## Ionisation energy and minimum direct gap of films that contain magnesium

With SIESTA, the ionisation energy and minimum direct gap were computed at the PBEsol level for 12 films that contain magnesium, which are collected in the following table.

| crystal | crystal structure | film | ionisation energy (eV) | minimum direct gap (eV) |
|---|---|---|---|---|
| MgCd2S3(11-20) | P3m1 | 8.2 Å | 6.190 | 2.310 |
| KMgSb(10-10) | P6_3mc | 4.2 Å | 2.942 | 1.577 |
| MgTe2(110) | Pa-3 | 9.9 Å | 4.867 | 0.904 |
| Mg2Zn3S5(11-20) | R3m | 7.7 Å | 6.239 | 3.101 |
| MgTa2O6(100) | P4_2/mnm | 4.7 Å | 7.988 | 3.348 |
| Mg4CdS5(100) | I-4m2 | 4.0 Å | 6.307 | 3.197 |
| Mg2ZnCdO4(110) | P4mm | 8.8 Å | 4.726 | 1.892 |
| CaMg2Bi2(0001) | P-3m1 | 7.6 Å | 3.523 | 0.631 |
| Mg2ZnHgSe4(010) | Cm | 6.3 Å | 5.807 | 2.250 |
| MgZn2HgS4(11-20) | P3m1 | 5.9 Å | 5.917 | 2.508 |
| MgF2(100) | rutile | 9.3 Å | 9.094 | 6.396 |
| Sr2MgH6(10-10) | – | 9 Å, H at the surface | 2.555 | 2.026 |

Among the listed crystals, the ionisation energy of MgF2(100) is highest and that of Sr2MgH6(10-10) is lowest, with 9.094 eV and 2.555 eV respectively. A tendency is seen for the ionisation energy to be higher where the minimum direct gap is larger. An exception to this tendency is Sr2MgH6(10-10): its minimum direct gap is larger than that of MgTe2(110) (2.026 eV against 0.904 eV), yet its ionisation energy is lower (2.555 eV against 4.867 eV).